Table of mean nearest-neighbour distance, density and minimum direct gap: crystals that contain carbon

For 10 crystals that contain carbon, CP2K 2026.2 calculations at the LDA level give the mean nearest-neighbour distance, density and minimum direct gap shown below.

| crystal | mean nearest-neighbour distance (Å) | density (g/cm³) | minimum direct gap (eV) |
|---|---|---|---|
| SnC (wurtzite) | 2.14 | 7.134 | 2.286 |
| SnC (zinc blende) | 2.15 | 7.124 | 2.283 |
| VBiC2 (P6_3mc) | 2.00 | 7.098 | 0.634 |
| GeC (Iba2) | 1.73 | 6.352 | 0.900 |
| GeC (zinc blende) | 1.95 | 6.146 | 4.736 |
| SiSnC3 (R3m) | 1.84 | 5.376 | 0.761 |
| BC2N (Pmm2) | 1.53 | 3.546 | 2.093 |
| CO2 (P3_121) | 1.38 | 3.489 | 6.391 |
| CO2 (P4_12_12) | 1.37 | 3.331 | 6.674 |
| MgCN2 (R-3m) | 1.46 | 2.510 | 4.501 |

Crystals with a higher density mostly have a larger mean nearest-neighbour distance as well. SnC (wurtzite) and SnC (zinc blende) break the pattern. The density of SnC (wurtzite) is higher (7.134 g/cm³ against 7.124 g/cm³), but its mean nearest-neighbour distance is smaller (2.14 Å against 2.15 Å). The 3 entries that contain tin average 6.545 g/cm³ in density, against 4.639 g/cm³ for all other entries. The density is highest for SnC (wurtzite), at 7.134 g/cm³, and lowest for MgCN2, at 2.510 g/cm³.

LDA usually gives volumes slightly smaller than measured, and so densities slightly too high.